How crystals that contain platinum compare in Fermi velocity, electron–phonon coupling constant and basal-plane Drude plasma energy

Using the unnamed code and r2SCAN, we calculated the Fermi velocity, electron–phonon coupling constant and basal-plane Drude plasma energy for 9 crystals that contain platinum, and the table shows the results.

| crystal | mean Fermi velocity (×10⁵ m/s) | electron–phonon coupling λ | basal-plane Drude plasma energy (eV) |
|---|---|---|---|
| Pt2Si (I4/mmm) | 11.17 | 0.268 | 6.2 |
| CuPt3 (I4/mmm) | 2.71 | 0.574 | 5.3 |
| CdPt (P4/mmm) | 10.66 | 0.163 | 6.7 |
| Pt3Mo (I4/mmm) | 4.54 | 0.351 | 6.0 |
| AgPt3 (I4/mmm) | 2.88 | 0.627 | 5.4 |
| PtIr (R-3m) | 5.08 | 0.504 | 8.3 |
| AuPt3 (I4/mmm) | 3.23 | 0.558 | 6.1 |
| AlCuPt2 (P4/mmm) | 6.58 | 0.170 | 3.8 |
| CuPt2 (I4/mmm) | 3.70 | 0.387 | 7.3 |

No crystal in the table exceeds the electron–phonon coupling constant of AgPt3, at 0.627, and none falls below that of CdPt, at 0.163. Look down the table and a trend appears: crystals whose Fermi velocity is higher usually have an electron–phonon coupling constant that is smaller. The trend does not hold for Pt2Si and CdPt. With 11.17 ×10⁵ m/s against 10.66 ×10⁵ m/s, Pt2Si is the one whose Fermi velocity is higher, but its electron–phonon coupling constant is larger (0.268 against 0.163). Swap one element for the next one down its group and the electron–phonon coupling constant changes, but not always in the same direction: CuPt3 0.574, AgPt3 0.627, AuPt3 0.558.